Table of band gap, formation energy and volume per atom for crystals that contain oxygen

Here is a table of 12 crystals that contain oxygen with their band gap, formation energy and volume per atom, all calculated with r2SCAN in VASP 6.6.1.

```
crystal,structure,band gap (eV),formation energy (eV/atom),volume per atom (Å³)
Al2SiO5,Cmcm,6.59,-3.151,9.197
ZnGa2GeO6,P4/mmm,0.00,-0.808,10.697
Li2ZrWO6,R3,3.62,-2.813,10.738
MgZnMo2O8,P2,2.72,-2.283,10.901
Na3LiTa4O12,R32,3.38,-2.924,11.559
Mg2Zn5O7,R3m,1.47,-2.008,11.853
CaCdC2O6,P2_1/c,4.44,-1.971,12.208
Ba3HfSn2O9,P-3m1,3.35,-2.933,14.232
WTeO6,P2/m,1.69,-1.615,14.614
La3ScO6,Cm,4.07,-3.716,15.961
KScSiO4,P6_3,4.80,-3.121,16.732
Zr2Si3O10,Imm2,5.84,-3.157,27.449
```

On the whole, the band gap goes down as the formation energy goes up: where the formation energy is higher, the band gap is usually smaller. CaCdC2O6 and Ba3HfSn2O9 are a case where the trend breaks. Although CaCdC2O6 has the higher formation energy, at -1.971 eV/atom versus -2.933 eV/atom, its band gap is larger, at 4.44 eV versus 3.35 eV. The band gap is largest for Al2SiO5, with 6.59 eV, and smallest for ZnGa2GeO6, with 0.00 eV.